## Calculated effective hole mass and band gap of crystals that contain yttrium

Calculated values of effective hole mass and band gap are given for 9 crystals that contain yttrium. All calculations were carried out in VASP at the PBEsol level.

```
crystal      structure  hole mass (mₑ)  band gap (eV)
RbKY2Cd2As4         Cm           0.377           0.72
YSc2Ga2N5         Immm           0.398           0.77
YSc2AlInN5        Imm2           0.435           0.70
YAlN2               C2           0.457           1.85
Y2AlGa2N5         R-3m           0.460           0.90
LuYO3             C2/m           0.888           4.11
LiYTi2O6        Pmn2_1           1.695           2.86
YPO4            P6_222           3.125           5.54
YNbO4           P2_1/c           4.275           2.18
```

- Of the crystals listed, YNbO4 has the largest effective hole mass, 4.275 mₑ, and RbKY2Cd2As4 has the smallest effective hole mass, 0.377 mₑ.
- The effective hole masses roughly follow the band gaps, with the larger effective hole masses found mostly among the crystals of larger band gap.
- Compare LuYO3 and YNbO4: the band gap is larger for LuYO3 (4.11 eV against 2.18 eV), whereas the effective hole mass of LuYO3 is smaller (0.888 mₑ against 4.275 mₑ). This does not follow the tendency.
- Separating the 4 crystals that contain oxygen from the others gives mean effective hole masses of 2.496 mₑ and 0.425 mₑ, respectively.

It should be kept in mind that PBEsol usually underestimates band gaps relative to measured values.